The change in volume per atom and maximum gap near the Fermi level in this table come from r2SCAN calculations in the unnamed plane-wave code and cover 17 point defects in crystals that contain indium.

\begin{tabular}{lrrrr}
\hline
crystal & crystal structure & defect & change in volume (\%) & max. gap near the Fermi level (eV) \\
\hline
ScInN2 & P3m1 & 11.1\% Ti & -1.08 & 2.0 \\
In6SbAs2P3 & P31m & 16.7\% Pb & 3.92 & 0.2 \\
AlIn3N4 & P-43m & Fe-doped, cell of 32 atoms & 0.75 & 0.4 \\
Ga2InN3 & P3m1 & Ge-doped, cell of 36 atoms & -1.92 & 1.0 \\
InF3 & R-3c & 12.5\% Sn & 1.52 & 4.4 \\
AlGaInP3 & C2 & Ge-doped, cell of 36 atoms & 0.55 & 1.3 \\
In3AsP2 & Imm2 & 11.1\% Si & -0.11 & 0.6 \\
AlIn3P4 & P-42m & 12.5\% Se, −2.4\% biaxial strain in the (001) plane & 2.06 & 1.3 \\
Sc2GaInN4 & R-3m & Sn-doped, cell of 32 atoms & 1.63 & 2.2 \\
NbInO4 & P2/c & Pb-doped, cell of 24 atoms & 2.61 & 1.7 \\
InGaZnO4 & R3m & Li-doped, cell of 28 atoms & 0.62 & 1.6 \\
AlIn4Sb5 & Cm & Si-doped, cell of 30 atoms & -0.46 & 0.3 \\
InAs & zinc blende & 6.25\% Re & -1.34 & 0.4 \\
InCuTe2 & I-42d & Br-doped, cell of 32 atoms & 0.79 & 0.2 \\
Sc4Al2GaInN8 & P2/m & Si-doped, cell of 32 atoms & 0.99 & 1.0 \\
In2AsP & Pmn2\_1 & Si-doped, cell of 32 atoms & -0.20 & 0.5 \\
AlInB2P4 & Amm2 & Si-doped, cell of 32 atoms & -0.79 & 0.4 \\
\hline
\end{tabular}

Change in volume per atom ranges from −1.92 % for Ge-doped Ga2InN3 up to 3.92 % for In6SbAs2P3 with 16.7% Pb. Knowing the maximum gap near the Fermi level of a crystal here tells you little about its change in volume per atom.